## Crystals of four elements: mean nearest-neighbour distance and band gap

The table lists the mean nearest-neighbour distance and band gap of 15 crystals of four elements, which we calculate with PBE in VASP 6.6.1. The mean atomic mass is fixed by the formula and needs no calculation.

```
crystal      structure  mean nearest-neighbour distance (Å)  mean atomic mass (u)  band gap (eV)
SrMgC2O6        Pmc2_1                               1.4988                 23.19           4.27
HfSi2PbO8         Cmm2                               1.8544                 47.49           0.79
HfTiGe2O8         C222                               1.9371                 41.63           2.90
LiGe2BiO6       P4/mmm                               2.0353                 45.72           0.52
GaInAg2O4        P-6m2                               2.1025                 58.03           0.31
TiMo3CN3          P3m1                               2.1542                 48.72           0.00
Ta3Nb3P2N4          P1                               2.2766                 78.30           0.00
In2BAs2P         I-4m2                               2.3891                 70.21           0.00
AlGa2TlP4           Pm                               2.4071                 61.84           0.70
GaCuTeS     I2_12_12_1                               2.4195                 73.23           0.20
Al3NiCuRu3        Amm2                               2.5530                 63.30           0.00
Al5InSb5As          Cm                               2.6442                 77.79           0.50
Cs2AgAsCl6       Fm-3m                               2.7954                 66.13           1.29
NiCuAg4Sb2        Pmm2                               2.8165                 99.65           0.00
Cd4Te2SeS       P4/mmm                               2.8889                101.98           0.00
```

The data show a broad trend in which the mean nearest-neighbour distance is larger where the mean atomic mass is higher. Ta3Nb3P2N4 departs from this trend: its mean atomic mass is higher than that of Al3NiCuRu3 (78.30 u against 63.30 u), yet its mean nearest-neighbour distance is smaller (2.2766 Å against 2.5530 Å). The largest mean nearest-neighbour distance belongs to Cd4Te2SeS, with 2.8889 Å. At the other end, the mean nearest-neighbour distance of SrMgC2O6 is smallest, with 1.4988 Å. The band gaps obtained with PBE usually fall short of measured values. These calculations leave open whether all the crystals can be made, since some of them are known only from theory.